### Crystals of space group P6/mmm: density and volume per atom

Using PBE in VASP, I worked out the density and volume per atom for 9 crystals of space group P6/mmm, and these calculated values make up the table below. It should be said that the mean atomic mass is taken from the formula and is not an output of the calculations.

```
crystal  density (g/cm³)  volume per atom (Å³)  mean atomic mass (u)
Cs4Ti               2.14                 89.78                   116
ZrBr2Cl             3.33                 35.71                    72
K2Be2Pt             2.97                 32.59                    58
Na2Sc               1.65                 30.50                    30
RbAl2               2.59                 29.76                    46
AgCl                5.26                 22.63                    72
Y2TaN3              6.87                 16.14                    67
ZrRu4Si             9.45                 15.33                    87
RuC2                7.24                  9.57                    42
```

There is a general tendency for the volume per atom to be smaller where the density is higher. ZrBr2Cl and Na2Sc are a case where the tendency fails, since ZrBr2Cl has the higher density (3.33 g/cm³ compared with 1.65 g/cm³) but a volume per atom that is larger (35.71 Å³ compared with 30.50 Å³). The mean atomic mass of ZrBr2Cl is 72 u, whereas that of Na2Sc is 30 u. This is why ZrBr2Cl is denser even though its volume per atom is larger, as density is simply the mean atomic mass divided by the volume per atom. The volume per atom ranges from 9.57 Å³ for RuC2 up to 89.78 Å³ for Cs4Ti. The volumes here come from PBE, which usually overestimates them a little, so the densities are likely to be slightly low.